Films that contain palladium compared by density of states near the Fermi level and work function

The table below gathers 12 films that contain palladium and gives their density of states near the Fermi level and work function, all calculated with PBE in CP2K 2026.2. Before these calculations, the crystal structures had been relaxed with a different method, PBEsol.

| crystal | crystal structure | film | DOS within 0.2 eV of the Fermi level (states/eV per atom) | work function (eV) |
|---|---|---|---|---|
| AuPd3(111) | Cu3Au type | 6.8 Å | 1.6 | 5.309 |
| TiZn2Pd(110) | P4/mmm | 4.2 Å | 0.9 | 4.383 |
| NbPd3(100) | I4/mmm | 7.8 Å | 0.9 | 4.566 |
| NiPdSn2(100) | Pmn2_1 | 3.9 Å | 0.8 | 4.394 |
| LaAl2Pd2(100) | P4/nmm | 6.6 Å | 0.7 | 3.694 |
| ScPd3(111) | Cu3Au type | 9.1 Å | 0.7 | 4.398 |
| PdBi(10-10) | NiAs type | 11.1 Å | 0.6 | 4.207 |
| NiAuPdSn(11-20) | P3m1 | 8.0 Å | 0.6 | 4.611 |
| Pd2TeSe3(100) | P2_1 | 18.9 Å | 0.5 | 4.681 |
| SrPdPtAs2(110) | P4/nmm | 8.9 Å | 0.4 | 3.886 |
| ZnAlPd4(100) | Pmn2_1 | 6.1 Å | 0.4 | 4.503 |
| PdSe2(010) | Pa-3 | 6.3 Å | 0.3 | 4.990 |

The largest work function in the table belongs to AuPd3(111), at 5.309 eV, while LaAl2Pd2(100) sits at the other end with 3.694 eV. Knowing the density of states near the Fermi level of a crystal here says little about its work function, as the two do not follow each other in any clear way.